Calculated maximum gap near the Fermi level and substitution energy of aluminium-doped crystals

We calculate the maximum gap near the Fermi level and substitution energy of 14 aluminium-doped crystals with r2SCAN, using VASP, and collect the results in the table below.

```
crystal	crystal structure	defect	max. gap near the Fermi level (eV)	substitution energy (eV)
SiO2	P4_2/mnm	Al-doped, cell of 24 atoms	6.486	0.99
La2MgGeO6	R-3	Al-doped, cell of 40 atoms	4.840	-1.40
SiGe3O8	C2/m	Al-doped, cell of 48 atoms	3.229	0.86
Ga2SeS2	I4_1md	Al-doped, cell of 30 atoms	2.942	-0.98
SiGe5N8	R-3m	Al-doped, cell of 28 atoms	2.701	-1.05
MgZnO2	P3m1	Al-doped, cell of 36 atoms	2.391	-2.37
Mg2Zn3O5	Imm2	Al-doped, cell of 30 atoms	1.933	-2.38
GeC	zinc blende	Al-doped, cell of 32 atoms	1.918	-0.01
CdSbS2Br	C2/m	Al-doped, cell of 30 atoms	1.720	0.08
Zn4BeTe2Se3	Imm2	Al-doped, cell of 30 atoms	1.626	1.52
ZnCu2SiSe4	I-4	Al-doped, cell of 32 atoms	0.943	1.08
InCuTe2	I-42d	Al-doped, cell of 32 atoms	0.560	-0.17
Cu2HgSnS4	I-42m	Al-doped, cell of 32 atoms	0.247	-1.81
InN	wurtzite	Al-doped, cell of 36 atoms	0.246	-2.68
```

Al-doped SiO2 gives the largest maximum gap near the Fermi level, 6.486 eV. At the other end, Al-doped InN gives 0.246 eV. We find no clear connection between the substitution energy and the maximum gap near the Fermi level here. The 5 crystals that contain oxygen have a mean maximum gap near the Fermi level of 3.776 eV, and the others have one of 1.434 eV.